# Crystals of three elements compared by elastic constant C44, elastic constant C33, longitudinal speed of sound and elastic constant C13

The table lists elastic constant C44, elastic constant C33, longitudinal speed of sound and elastic constant C13 for 13 crystals of three elements. All values were calculated with PET-OMAD-S in UPET 0.3.1.

```
crystal,C44 (GPa),C33 (GPa),longitudinal speed of sound (km/s),C13 (GPa)
CuAsN2 (I-42d),80.83,213.05,6.31,127.7
KSnBi (P6_3mc),12.16,28.83,2.52,11.8
Li2MgSb (P4/mmm),21.66,70.61,4.60,2.8
LiAlS2 (I-42d),32.57,64.24,5.98,39.8
BPO4 (I-4),64.62,153.78,7.03,42.0
Mg5Se2S3 (I-4m2),21.38,62.04,5.24,45.9
SrAl2As2 (P6_3/mmc),40.13,104.86,5.24,29.5
LiGaC (P6_3/mmc),22.08,83.31,5.95,-2.3
LiLaAg2 (P4/mmm),20.08,60.14,3.11,33.7
GaInS2 (P4/mmm),20.69,102.09,4.31,50.1
Zn3CdO4 (P3m1),24.94,214.56,5.31,102.0
HfTaC2 (P4/nmm),129.27,613.40,5.97,94.9
Ga2HgTe4 (I-42m),17.46,42.34,2.81,23.3
```

BPO4 has the highest longitudinal speed of sound in the table: 7.03 km/s. KSnBi has the lowest: 2.52 km/s. The trend is positive. A higher longitudinal speed of sound usually comes with a higher elastic constant C44.

Not every pair fits. For LiGaC, the longitudinal speed of sound is 5.95 km/s, higher than the 5.24 km/s of SrAl2As2. Its elastic constant C44 of 22.08 GPa is lower than the 40.13 GPa of SrAl2As2. BPO4 and HfTaC2 form another exception. BPO4 has the higher longitudinal speed of sound, at 7.03 km/s against 5.97 km/s. Yet its elastic constant C44 is lower, at 64.62 GPa against 129.27 GPa. Compare LiGaC and HfTaC2. Their longitudinal speeds of sound are 5.95 km/s and 5.97 km/s, nearly equal. Their elastic constants C44 are 22.08 GPa and 129.27 GPa, clearly apart.